Computed defect formation energy and maximum gap near the Fermi level for phosphorus vacancies

The table that follows reports the defect formation energy and maximum gap near the Fermi level of 14 phosphorus vacancies, each calculated with PBE in Quantum ESPRESSO.

```
crystal      crystal structure                                                                               defect  defect formation energy (eV)  max. gap near the Fermi level (eV)
B3PN2                       Cm                                            P vacancy (site 2 of 2), cell of 35 atoms                          2.13                               0.262
AlGaIn2P4                  R3m                                  P vacancy (next to 1 Ga and 3 In), cell of 31 atoms                          2.23                               0.342
LiPSe2                      Cc                 P vacancy, +2.4% biaxial strain in the (100) plane, cell of 31 atoms                          0.99                               0.378
In3AsP2                   C222                                            P vacancy (site 1 of 3), cell of 23 atoms                          2.26                               0.439
Al2PN                      R3m               P vacancy, +0.75% biaxial strain in the (0001) plane, cell of 27 atoms                          1.59                               0.449
Al2GaIn2P5                  Cm                                  P vacancy (next to 2 Al and 2 Ga), cell of 29 atoms                          3.77                               0.562
GaIn3P4                  P-4m2  P vacancy (next to 4 In), +1.6% biaxial strain in the (001) plane, cell of 31 atoms                          2.45                               0.591
In2AsP                     R3m                  P vacancy, +3% biaxial strain in the (0001) plane, cell of 27 atoms                          2.32                               0.608
AlGa2P3                   P3m1                                            P vacancy (site 4 of 6), cell of 35 atoms                          3.32                               0.647
Ga3In2As2P3                 Cm                                  P vacancy (next to 1 Ga and 3 In), cell of 29 atoms                          2.36                               0.820
K4HgP2                    R-3m                                                          P vacancy, cell of 27 atoms                          2.01                               1.035
GaAlP2                     R3m                                  P vacancy (next to 3 Al and 1 Ga), cell of 27 atoms                          4.12                               1.112
B4PN3                    P-43m                                                          P vacancy, cell of 63 atoms                          3.42                               1.921
Li3PO4                  Pmn2_1                                                          P vacancy, cell of 31 atoms                         16.10                               3.459
```

As a rule, though not without exceptions, a larger maximum gap near the Fermi level goes along with a higher defect formation energy in this set. Compare the P vacancy in K4HgP2 with the P vacancy in Al2GaIn2P5. The maximum gap near the Fermi level is larger for the P vacancy in K4HgP2 (1.035 eV against 0.562 eV), but the defect formation energy of the P vacancy in K4HgP2 is lower (2.01 eV against 3.77 eV). The highest defect formation energy in the table belongs to the P vacancy in Li3PO4 (16.10 eV), and the lowest belongs to the P vacancy in LiPSe2 (0.99 eV).

The defect energies are for neutral defects, where atoms are exchanged with the pure elements.